## Table of ionisation energy, band gap and electron affinity for films that contain tellurium

This table lists the ionisation energy, band gap and electron affinity of 13 films that contain tellurium, as calculated with PBE0@PBE in GPAW. Before these calculations, all structures were relaxed with r2SCAN.

| crystal | crystal structure | film | ionisation energy (eV) | band gap (eV) | electron affinity (eV) |
|---|---|---|---|---|---|
| Cs2TeCl6(111) | Fm-3m | 18.1 Å | 6.91 | 4.20 | 2.7 |
| MgTe(11-20) | wurtzite | 9.1 Å | 6.77 | 4.16 | 2.6 |
| ZnCdTe2(100) | Pmn2_1 | 4.5 Å | 6.47 | 3.87 | 2.6 |
| Cd2TeSe(11-20) | P3m1 | 4.5 Å | 6.63 | 3.63 | 3.0 |
| ZnCd2Te2Se(010) | Imm2 | 4.4 Å | 6.10 | 3.02 | 3.1 |
| SrTe(110) | rock salt | 11.9 Å | 4.92 | 2.92 | 2.0 |
| Cs2TeI6(111) | Fm-3m | 13.4 Å | 6.54 | 2.78 | 3.8 |
| CdTe(11-20) | wurtzite | 13.8 Å | 6.15 | 2.67 | 3.5 |
| Mg5Te3Se2(100) | C2/m | 13.7 Å | 6.05 | 2.64 | 3.4 |
| Cd2HgTe2S(010) | Imm2 | 8.9 Å | 6.05 | 2.30 | 3.7 |
| PbTe(110) | rock salt | 13.7 Å | 5.38 | 1.92 | 3.5 |
| Ge6TeSe5(010) | Cm | 11.9 Å | 5.54 | 1.87 | 3.7 |
| ZrGeTe4(110) | Cmc2_1 | 7.7 Å | 5.38 | 1.64 | 3.7 |

With 4.20 eV, Cs2TeCl6(111) has the largest band gap listed, while ZrGeTe4(110) has the smallest at 1.64 eV. Band gap and ionisation energy tend to rise together here: a higher ionisation energy mostly comes with a larger band gap.

Cd2HgTe2S(010) and SrTe(110) go against this tendency. The ionisation energy of Cd2HgTe2S(010) is higher (6.05 eV against 4.92 eV), but its band gap is smaller (2.30 eV against 2.92 eV). The ionisation energy of ZnCdTe2(100) is 6.47 eV, close to the 6.54 eV of Cs2TeI6(111), yet the band gap is 3.87 eV against 2.78 eV.